## Crystals that contain boron: volumes per atom

Calculations with PBE, performed in VASP, provide the volumes per atom of the 15 crystals that contain boron tabulated below. The column for mean atomic mass requires no calculation, since it is determined by the chemical formula.

| crystal | structure | mean atomic mass (u) | volume per atom (Å³) |
|---|---|---|---|
| HfW3B2 | P6/mmm | 125 | 14.19 |
| B3C | Cu3Au type | 11 | 6.15 |
| B2As3 | Cm | 49 | 15.89 |
| B4N3 | R-3m | 12 | 6.51 |
| Be2B3 | P-3m1 | 10 | 8.07 |
| BBi | NiAs type | 110 | 18.90 |
| B3As5 | R3m | 51 | 37.16 |
| GaB2As3 | P-4m2 | 53 | 18.36 |
| Ga2BAs3 | Cmc2_1 | 63 | 19.92 |
| Pr2B | F-43m | 98 | 42.06 |
| B5N | Cmmm | 11 | 11.05 |
| Si3B2C2 | R-3m | 19 | 9.88 |
| BAs | I4_1md | 43 | 17.18 |
| Zr2B | rutile | 64 | 18.85 |
| Al4B3Sb | P6/mmm | 33 | 15.52 |

As a rule, though not without exceptions, a larger volume per atom is accompanied by a higher mean atomic mass. Against this tendency, B3As5 has a larger volume per atom than HfW3B2 (37.16 Å³ and 14.19 Å³) but a lower mean atomic mass (51 u and 125 u).